## Computed mean nearest-neighbour distance and density: crystals of space group Cmce

Using Quantum ESPRESSO 7.5 with PBE, we computed mean nearest-neighbour distance and density for 12 crystals of space group Cmce. The values follow. The column of mean atomic mass needs no calculation, since the formula fixes it.

```
crystal     mean nearest-neighbour distance (Å)  density (g/cm³)  mean atomic mass (u)
Cu3AgO2                                   1.905            6.227                    55
Ba2Tl2CuO6                                2.152            7.635                    77
LaSO                                      2.304            5.249                    62
Bi                                        3.320           10.700                   209
In                                        2.888            6.398                   115
Ga                                        2.527            5.716                    70
K2SnTe3                                   3.065            4.249                    97
YBi2                                      3.156            9.148                   169
Sn                                        3.045            6.226                   119
LaBi2                                     3.208            9.186                   186
La2ZnO4                                   2.184            6.690                    58
La2CuO4                                   2.161            6.855                    58
```

Broadly, a crystal with a higher mean atomic mass also has a larger mean nearest-neighbour distance. This does not hold for Ba2Tl2CuO6 and LaSO. Although Ba2Tl2CuO6 has the higher mean atomic mass (77 u against 62 u), its mean nearest-neighbour distance of 2.152 Å is smaller than the 2.304 Å of LaSO. Of all entries, Bi has the largest mean nearest-neighbour distance, at 3.320 Å, and Cu3AgO2 the smallest, at 1.905 Å.